## Computed minimum direct gaps for crystals that contain oxygen

Using SIESTA, I obtained the minimum direct gaps of 13 crystals that contain oxygen at the revPBE level. These calculated values are listed in the table. The crystal structures were relaxed beforehand with r2SCAN. The mean atomic mass follows from the formula and does not depend on the calculations.

<table>
<tr><th>crystal</th><th>mean atomic mass (u)</th><th>minimum direct gap (eV)</th></tr>
<tr><td>Na2ZnSiO4 (Pc)</td><td>25.43</td><td>3.796</td></tr>
<tr><td>SrMgTi2O6 (I4mm)</td><td>30.37</td><td>2.565</td></tr>
<tr><td>Na2LiRh3O6 (C2/m)</td><td>38.14</td><td>1.441</td></tr>
<tr><td>Sc2TaNbO8 (Immm)</td><td>40.98</td><td>2.250</td></tr>
<tr><td>BaSrTi2O6 (I4mm)</td><td>41.67</td><td>1.831</td></tr>
<tr><td>KTi2BiO6 (Fm-3m)</td><td>43.98</td><td>1.679</td></tr>
<tr><td>KLaHfTiO6 (F-43m)</td><td>50.04</td><td>2.380</td></tr>
<tr><td>BaNaTiBiO6 (F-43m)</td><td>51.32</td><td>0.722</td></tr>
<tr><td>KScHf2O6 (Amm2)</td><td>53.70</td><td>3.627</td></tr>
<tr><td>HfNiO3 (R3c)</td><td>57.04</td><td>1.475</td></tr>
<tr><td>HfSnO4 (I4_1md)</td><td>60.20</td><td>2.258</td></tr>
<tr><td>LaLu2YO6 (Pm)</td><td>67.38</td><td>3.601</td></tr>
<tr><td>BaZrHfPbO6 (Pmmm)</td><td>71.02</td><td>3.629</td></tr>
</table>

Across this set, the mean atomic mass does not follow the minimum direct gap in any clear way.